# Computed values of minimum direct gaps for crystals that contain tin

I used CP2K with PBE+D3(BJ) to calculate the minimum direct gaps for 10 crystals that contain tin. The table gives the values I obtained. The crystal structures used here had already been relaxed with PBEsol. I added the mean atomic mass for comparison. It is taken from the formula and is not an output of the calculations.

```
crystal    structure  mean atomic mass (u)  minimum direct gap (eV)
Si4SnC5          I-4                 29.11                    2.309
Li2SnN2        P-3m1                 32.12                    2.164
Ge2SnO6         C2/c                 40.00                    2.156
SnSiO4          Cmmm                 35.13                    2.114
SiGe2SnO8       C2/m                 35.00                    1.716
CdSnO3           R-3                 55.82                    1.240
GeSnO4       P-42_1m                 42.56                    0.965
Cd2SnO4         Pbam                 58.22                    0.524
Sn3N4           P31c                 58.88                    0.523
Sn3N4         P6_3/m                 58.88                    0.291
```

Of all the crystals in the table, Si4SnC5 has the largest minimum direct gap (2.309 eV) and Sn3N4 (P6_3/m) the smallest (0.291 eV). As far as I can see, the mean atomic mass tends to be lower where the minimum direct gap is larger, with some exceptions. I noticed at least one case that does not fit. With 2.156 eV, the minimum direct gap of Ge2SnO6 is larger than the 1.716 eV of SiGe2SnO8, but the mean atomic mass of Ge2SnO6 is higher, at 40.00 u against 35.00 u. If I only take the 3 crystals that contain silicon, the mean minimum direct gap is 2.046 eV. The other crystals give a mean of 1.123 eV.